Crystals of space group Pmm2, volume per atom and formation energy

Calculated values of the volume per atom and formation energy follow for 11 crystals of space group Pmm2. The method is SevenNet-l3i5, and the program is SevenNet.

| crystal | volume per atom (Å³) | formation energy (eV/atom) |
|---|---|---|
| ZrTaNb2N4 | 11.16 | -1.2487 |
| YSc3AlInN6 | 11.99 | -1.2927 |
| TaNbNi6 | 12.36 | -0.3473 |
| AlCu6Ge | 12.58 | -0.1096 |
| Al4NiCu2Ir | 13.10 | -0.5593 |
| ZrTi6TaSi8 | 15.39 | -0.5079 |
| Zr3HfS8 | 21.18 | -1.3307 |
| TlCdAg2 | 21.70 | 0.0486 |
| Al3GaAs2P2 | 22.04 | -0.5262 |
| Hf2SiSnO8 | 26.37 | -2.6505 |
| CsScTeSe | 45.10 | -1.2638 |

No clear connection between the formation energy and the volume per atom can be seen here. The volume per atom ranges from 11.16 Å³ for ZrTaNb2N4 to 45.10 Å³ for CsScTeSe. Compare ZrTaNb2N4 and CsScTeSe: formation energy -1.2487 eV/atom and -1.2638 eV/atom, volume per atom 11.16 Å³ and 45.10 Å³. The first pair is close, the second is not.